### Calculated minimum direct gaps of crystals of space group Cm

Calculated minimum direct gaps are given for 8 crystals of space group Cm. The calculations used vdW-DF and were run in SIESTA 5.4.2. The crystal structures had been relaxed with PBE before these calculations. Mean atomic masses follow from the formula of each crystal and are not results of the calculations.

| crystal | minimum direct gap (eV) | mean atomic mass (u) |
|---|---|---|
| LaYTa2S8 | 0.7 | 70.5 |
| LaLuTa2S8 | 0.8 | 77.7 |
| Ga2AsP | 0.9 | 61.3 |
| LaScTa2S8 | 1.0 | 66.9 |
| LaTa2AlS8 | 1.0 | 65.4 |
| HfSiGeSnO8 | 2.6 | 43.8 |
| ZrHfSiGeO8 | 3.7 | 41.5 |
| ScAl3O6 | 4.4 | 22.2 |

- The mean atomic mass and the minimum direct gap broadly move in opposite directions: a higher mean atomic mass usually comes with a smaller minimum direct gap.
- LaScTa2S8 and Ga2AsP do not follow this tendency. LaScTa2S8 has the higher mean atomic mass (66.9 u against 61.3 u), but its minimum direct gap (1.0 eV) is larger than that of Ga2AsP (0.9 eV).
- Splitting the table by whether the crystals contain oxygen gives mean minimum direct gaps of 3.6 eV for those 3 crystals and 0.9 eV for the others.
- At the upper end of the minimum direct gap range is ScAl3O6 with 4.4 eV. At the lower end is LaYTa2S8 with 0.7 eV.